Surface energy, ionisation energy and minimum direct gap in films that contain strontium, calculated values

We tabulate the surface energy, ionisation energy and minimum direct gap for 9 films that contain strontium. Every entry was calculated. The method is r2SCAN, and the program is the unnamed code.

```
crystal           crystal structure    film  surface energy (J/m²)  ionisation energy (eV)  minimum direct gap (eV)
SrTa2O6(11-20)                P-31m  10.6 Å                   1.01                    7.96                     4.72
SrCl2(110)                 fluorite  17.1 Å                   0.33                    6.46                     5.34
SrZrTiPbO6(100)                 I-4   8.6 Å                   1.17                    6.00                     2.90
SrN6(010)                      Fddd   8.6 Å                   0.40                    5.75                     4.06
SrHfO3(100)                    Pnma   5.8 Å                   1.29                    5.13                     3.75
Sr5TeSe4(001)                  I4/m  12.6 Å                   0.38                    4.74                     2.61
SrCdSnH2(11-20)                P3m1  14.2 Å                   0.54                    4.15                     0.91
Sr2ZnBiP(010)                P2_1/m   4.5 Å                   0.70                    4.07                     1.55
Sr2Au2AsP(11-20)              P-6m2   8.8 Å                   0.82                    3.77                     0.69
```

Crystals with a higher ionisation energy mostly have a larger minimum direct gap as well. This is a tendency, not a strict rule. Compare SrTa2O6(11-20) with SrCl2(110). The ionisation energy is higher for SrTa2O6(11-20), at 7.96 eV against 6.46 eV. The minimum direct gap of SrTa2O6(11-20), 4.72 eV, is nevertheless smaller than that of SrCl2(110), 5.34 eV.